A table of densities of states near the Fermi level for crystals of space group Pmm2

Below are 8 crystals of space group Pmm2 with their densities of states near the Fermi level, calculated with PW91 using VASP 6.6.1. The structures come from an earlier relaxation with PBEsol. Unlike the other columns, the mean atomic mass needs no calculation. The formula gives it.

```
crystal	DOS within 0.2 eV of the Fermi level (states/eV per atom)	mean atomic mass (u)
Hg7Pd	0.32	188.82
CuAuSb	0.36	127.43
Cd7Pd	0.25	111.66
Ag7Pd	0.29	107.69
CsGaSeO	0.20	74.40
Si3Ge3PbC	0.02	65.17
RbGaSeO	0.21	62.54
KGaSeO	0.20	50.95
```

The range of density of states near the Fermi level runs from 0.02 states/eV per atom for Si3Ge3PbC up to 0.36 states/eV per atom for CuAuSb. As a rule, a higher mean atomic mass comes with a higher density of states near the Fermi level here, with some exceptions. CsGaSeO and RbGaSeO are an exception. CsGaSeO has a higher mean atomic mass than RbGaSeO (74.40 u and 62.54 u), but a lower density of states near the Fermi level (0.20 states/eV per atom and 0.21 states/eV per atom). Here a single element moves down its group: KGaSeO 0.20 states/eV per atom, RbGaSeO 0.21 states/eV per atom, CsGaSeO 0.20 states/eV per atom. The density of states near the Fermi level does not follow a single direction. In the table, 3 crystals contain palladium. Their mean density of states near the Fermi level is 0.29 states/eV per atom, compared with 0.20 states/eV per atom for the rest.